Calculated density of states near the Fermi level and net spin moment per atom for crystals that contain silicon

The following density of states near the Fermi level and net spin moment per atom of 10 crystals that contain silicon were calculated with Quantum ESPRESSO 7.5 at the LDA level. Before these calculations, all structures had been relaxed with PBEsol.

```
crystal,structure,DOS within 0.2 eV of the Fermi level (states/eV per atom),net moment per atom (μB)
Fe6Si,R-3m,0.90,1.65
TiVSi,half-Heusler,1.24,0.99
Sc2MnFeSi2,P-4m2,0.99,0.47
MnSi,P2_13,0.90,0.34
Mn3Si,Pm-3n,1.48,0.33
VNiSi,half-Heusler,1.39,0.27
La2MnFeSi2,P-4m2,1.16,0.26
CoSi2,P6/mmm,0.99,0.00
TiSiSnC,Pmm2,1.03,0.00
CdCoIrSi,P4mm,0.54,0.00
```

The table gives no sign of a systematic relation between net spin moment per atom and density of states near the Fermi level.